The numbers below are calculated, not measured: density and maximum zone-centre phonon frequency without LO shift for 17 crystals that contain boron, obtained with MACE-MPA-0 in MACE.

| crystal | structure | density (g/cm³) | max. phonon at Γ, no LO shift (cm⁻¹) |
|---|---|---|---|
| MgSi2B2 | Pnnm | 2.54 | 611.0 |
| AlB4AsP4 | Imm2 | 3.31 | 510.5 |
| MgZrB2O6 | R-3 | 3.76 | 1179.4 |
| B6As3P2N | P3m1 | 4.19 | 831.6 |
| AlGaB2As4 | P-42m | 4.68 | 401.0 |
| GaB2AsN4 | Pm | 5.03 | 855.6 |
| Sc4In2BN7 | Imm2 | 5.31 | 622.2 |
| In5BP3N3 | Cm | 5.43 | 816.2 |
| B2SbAs | P-4m2 | 5.66 | 491.6 |
| Ga4InBN6 | P3m1 | 5.96 | 1010.3 |
| In4B2Sb5N | P3m1 | 6.25 | 658.6 |
| Fe4B3 | C2/c | 7.13 | 705.4 |
| TaVBe2B2 | P-6m2 | 8.15 | 859.9 |
| TaNb3B3C | R3m | 8.70 | 676.7 |
| FePdB | Ima2 | 9.04 | 418.5 |
| Hf4W2BN | P-3m1 | 14.34 | 448.0 |
| ScTiIr6B | F-43m | 16.30 | 677.9 |

There is no clear trend linking maximum zone-centre phonon frequency without LO shift and density among the entries here. With a maximum zone-centre phonon frequency without LO shift of 676.7 cm⁻¹ for TaNb3B3C and 677.9 cm⁻¹ for ScTiIr6B, the two are close in that respect, yet the density is quite different (8.70 g/cm³ versus 16.30 g/cm³). Of all the entries, MgSi2B2 has the lowest density (2.54 g/cm³), while ScTiIr6B has the highest (16.30 g/cm³).